# Crystals of space group Pmc2_1 that contain phosphorus compared by bulk modulus, shear modulus, lattice parameter a and formation energy

The bulk modulus, shear modulus, lattice parameter a and formation energy listed here for 7 crystals of space group Pmc2_1 that contain phosphorus are calculated values (PET-OMat-S, UPET 0.3.1).

| crystal | bulk modulus (GPa) | shear modulus (GPa) | a (Å) | formation energy (eV/atom) |
|---|---|---|---|---|
| AlGaPN | 114 | 69 | 3.50 | -0.5704 |
| B2PN | 223 | 212 | 2.89 | -0.3950 |
| ZrAsP | 116 | 74 | 3.63 | -0.8839 |
| Al2PN | 120 | 64 | 3.50 | -0.8576 |
| ScMnNi2P2 | 124 | 72 | 3.63 | -0.8395 |
| CuAgP2Se2 | 57 | 19 | 3.79 | -0.0845 |
| Mo2AsP | 174 | 82 | 3.29 | -0.3906 |

No crystal in the table exceeds CuAgP2Se2 in lattice parameter a (3.79 Å), and none falls below B2PN (2.89 Å). A larger lattice parameter a generally goes with a lower bulk modulus here, though not in every case.

The tendency fails for ScMnNi2P2 compared with AlGaPN. Its lattice parameter a is larger (3.63 Å against 3.50 Å), but its bulk modulus is higher (124 GPa against 114 GPa). Mean lattice parameter a: 3.30 Å for the 3 crystals that contain nitrogen, 3.58 Å for the remaining ones.